**Results for crystals of space group Cmcm: formation energy and volume per atom**

The formation energy and volume per atom of 11 crystals of space group Cmcm are listed below. They were computed with SevenNet, using SevenNet-0. Unlike the other columns, the mean atomic mass comes from the formula alone.

```
crystal  formation energy (eV/atom)  mean atomic mass (u)  volume per atom (Å³)
Al2SnO5                       -2.47                  31.6                11.331
SrZnO2                        -2.11                  46.2                14.327
TaSbO5                        -1.96                  54.7                19.014
SrRuO3                        -1.77                  47.3                12.512
CaPtO3                        -1.61                  56.6                11.841
YSi                           -0.86                  58.5                21.775
MoSiGe                        -0.37                  65.6                14.575
TaSbS5                        -0.18                  66.1                34.502
TaSbSe5                       -0.09                  99.7                49.822
FeNi2                         -0.05                  57.7                11.061
SiGe3                         -0.02                  61.5                22.593
```

Crystals with a larger volume per atom mostly have a higher mean atomic mass as well. There are exceptions. SrZnO2 does not fit the pattern when set beside FeNi2. Its volume per atom is larger (14.327 Å³ against 11.061 Å³). Its mean atomic mass is lower (46.2 u against 57.7 u).